Calculated elastic constant C33, density of states near the Fermi level and shear modulus of crystals of space group P6_3/mmc

The table covers 7 crystals of space group P6_3/mmc. Their elastic constant C33, density of states near the Fermi level and shear modulus were obtained from calculations with HSE06 in the unnamed plane-wave code.

| crystal | C33 (GPa) | DOS within 0.2 eV of the Fermi level (states/eV per atom) | shear modulus (GPa) |
|---|---|---|---|
| Al3Co | 315 | 0.1 | 76.1 |
| YTaN2 | 555 | 0.0 | 184.8 |
| Al3Rh | 327 | 0.1 | 64.9 |
| LaZnSi | 124 | 0.5 | 62.5 |
| Ti2In | 263 | 0.7 | 65.2 |
| SrIrAs | 102 | 0.6 | 37.8 |
| CdWN2 | 381 | 0.1 | 100.1 |

- The highest elastic constant C33 belongs to YTaN2 and the lowest elastic constant C33 to SrIrAs.
- The shear modulus follows the elastic constant C33 in most cases: a higher elastic constant C33, a higher shear modulus.
- Al3Rh and Al3Co do not follow this: Al3Rh has the higher elastic constant C33 (327 GPa against 315 GPa), but its shear modulus is lower (64.9 GPa against 76.1 GPa).